Crystals of space group P1: computed volume per atom, bulk modulus and Young's modulus

For 18 crystals of space group P1, the volume per atom, bulk modulus and Young's modulus were calculated with MACE-MPA-0 using MACE 0.3.16. The values are given below.

```
crystal         volume per atom (Å³)  bulk modulus (GPa)  Young's modulus (GPa)
AlCd2AgTe4                    34.501               34.23                     30
GaAuGeTe3Se                   30.548               24.63                     35
Al3Ga4InSb8                   30.535               49.26                     63
CdCu2GeTe4                    30.089               38.44                     31
Zn12Te10SeS                   28.395               46.98                     55
Mg3ZnHg2Se6                   27.753               44.38                     45
Cu4SiGeS6                     18.229               72.04                     78
Ti3GeN4O2                     16.250               58.62                     74
MgHf2CdFe4Re4                 15.570              169.00                    178
Si2GePbN4O2                   14.469               79.90                    111
Y2Sc2InN5                     13.127              172.97                    288
Mg3Zn2CdO6                    12.910              107.84                     96
CdSiGeSnO7                    12.894              134.44                    141
LuScSiGeO7                    12.742              145.35                    157
Si3GeN4O2                     12.674              111.52                    193
Li2In2SiGe3O12                12.422               90.38                    115
Mg4Si2GeSnN8                  12.050              145.49                    203
AlInSiGeO7                    11.493              151.99                    176
```

Young's modulus and volume per atom run roughly against each other: the crystals with a higher Young's modulus mostly have a smaller volume per atom. An exception is found for Y2Sc2InN5 and Li2In2SiGe3O12: Y2Sc2InN5 has the higher Young's modulus of the two (288 GPa against 115 GPa), yet its volume per atom is larger (13.127 Å³ against 12.422 Å³).